## Ionisation energy and electron affinity of films with (11-20) faces

Here we look at 14 films with (11-20) faces. Their ionisation energy and electron affinity, given in the table, come from calculations with LDA carried out in GPAW. We start from structures that had already been relaxed with PBE.

| crystal | crystal structure | film | ionisation energy (eV) | electron affinity (eV) |
|---|---|---|---|---|
| AlGaO3(11-20) | R3c | 9.9 Å | 7.4 | 5.35 |
| ZnBeO2(11-20) | P3m1 | 5.9 Å | 6.5 | 4.02 |
| CdZnS2(11-20) | R3m | 6.0 Å | 6.2 | 4.34 |
| MgTe(11-20) | wurtzite | 11.5 Å | 6.0 | 3.61 |
| AlP(11-20) | wurtzite | 11.7 Å | 5.8 | 3.96 |
| ZnSiN2(11-20) | P3m1 | 6.1 Å | 5.7 | 4.43 |
| ZnCd2Te3(11-20) | P3m1 | 9.2 Å | 5.5 | 4.14 |
| BeGeAsP(11-20) | R3m | 9.5 Å | 5.3 | 5.19 |
| CuCl(11-20) | wurtzite | 3.8 Å | 5.2 | 3.65 |
| TiHgN2(11-20) | P3m1 | 5.1 Å | 5.0 | 3.67 |
| SnGeSiC(11-20) | P3m1 | 7.5 Å | 4.8 | 4.69 |
| BiSb(11-20) | R3m | 11.2 Å | 4.7 | 4.54 |
| CdSnSb2(11-20) | R3m | 9.4 Å | 4.6 | 4.55 |
| Na6SiTe(11-20) | P-6m2 | 10.6 Å | 2.7 | 2.69 |

The electron affinity is largest for AlGaO3(11-20), at 5.35 eV, and smallest for Na6SiTe(11-20), at 2.69 eV. Sorting the crystals by electron affinity leaves the ionisation energy scattered, so within this table the two are not clearly related. For the 3 crystals that contain tellurium, the electron affinity averages 3.48 eV, whereas the remaining crystals have a mean of 4.40 eV.